Crystals that contain calcium and their density, band gap, mean nearest-neighbour distance and density of states near the Fermi level

This table covers density, band gap, mean nearest-neighbour distance and density of states near the Fermi level for 7 crystals that contain calcium. The numbers come from calculations. They were run in VASP with PBE. Keep in mind that PBE usually gives band gaps that are too small compared with measurement.

| crystal | structure | density (g/cm³) | band gap (eV) | mean nearest-neighbour distance (Å) | DOS within 0.2 eV of the Fermi level (states/eV per atom) |
|---|---|---|---|---|---|
| SrCaTa2O6 | P4/mmm | 7.343 | 0.000 | 2.19 | 0.247 |
| CaLaFe2O6 | Fm-3m | 5.742 | 0.000 | 2.07 | 0.346 |
| CaSbI | Fmmm | 4.687 | 0.000 | 3.04 | 0.491 |
| CaNiBN | P4/nmm | 4.314 | 0.000 | 1.84 | 0.157 |
| CaZn2Si2 | Imm2 | 4.086 | 0.000 | 2.61 | 0.247 |
| Ca4SnBi | P4mm | 4.003 | 0.000 | 3.22 | 0.750 |
| Ca2AgSi | Amm2 | 3.523 | 0.000 | 2.93 | 0.610 |

There is a trend here. Where the mean nearest-neighbour distance is larger, the density of states near the Fermi level is mostly higher as well. Not every pair fits. CaZn2Si2 has the larger mean nearest-neighbour distance, 2.61 Å compared with 2.07 Å for CaLaFe2O6. Its density of states near the Fermi level, 0.247 states/eV per atom, is lower than the 0.346 states/eV per atom of CaLaFe2O6. Ca4SnBi has the largest mean nearest-neighbour distance in the table, at 3.22 Å. CaNiBN has the smallest, at 1.84 Å.